# Calculated lattice parameters a of crystals of space group Fm-3m that contain fluorine

For 15 crystals of space group Fm-3m that contain fluorine we compute the lattice parameters a with MACE-MPA-0 in MACE. The table gives the values. Unlike the other columns, the mean atomic mass results from the formula alone.

\begin{tabular}{lrr}
\hline
crystal & mean atomic mass (u) & a (Å) \\
\hline
Cs2ZnMoF6 & 54.11 & 9.946 \\
RbIn2MoF6 & 52.50 & 9.428 \\
K2TlRuF6 & 49.76 & 9.206 \\
Cs2NaFeF6 & 45.86 & 8.963 \\
K2CrTlF6 & 44.86 & 9.136 \\
K2MnAuF6 & 44.41 & 8.747 \\
Cs2NaAlF6 & 42.98 & 8.738 \\
K2TeBrF6 & 39.97 & 9.745 \\
Rb2KScF6 & 36.90 & 9.201 \\
Rb2NaFeF6 & 36.38 & 8.717 \\
ZrZnF6 & 33.82 & 8.189 \\
ZrNiF6 & 32.99 & 8.093 \\
K3CoF6 & 29.02 & 8.892 \\
K2NaFeF6 & 27.10 & 8.512 \\
NaAsF6 & 26.49 & 8.228 \\
\hline
\end{tabular}

The mean atomic mass and the lattice parameter a tend to move together: where the mean atomic mass is higher, the lattice parameter a is usually larger too. A case that does not fit is the comparison of Cs2NaFeF6 (mean atomic mass 45.86 u, lattice parameter an 8.963 Å) with K2TeBrF6 (mean atomic mass 39.97 u, lattice parameter a 9.745 Å), where the higher mean atomic mass is accompanied by a smaller lattice parameter a. Another exception concerns K2MnAuF6 and Rb2KScF6. The mean atomic mass of K2MnAuF6 reaches 44.41 u, while that of Rb2KScF6 is 36.90 u, but the lattice parameter a of K2MnAuF6 is smaller at 8.747 Å compared with 9.201 Å for Rb2KScF6. The lattice parameter a spans from 8.093 Å for ZrNiF6 to 9.946 Å for Cs2ZnMoF6. The lattice parameter a rises steadily through the series K2NaFeF6 8.512 Å, Rb2NaFeF6 8.717 Å, Cs2NaFeF6 8.963 Å, in which one element descends its group.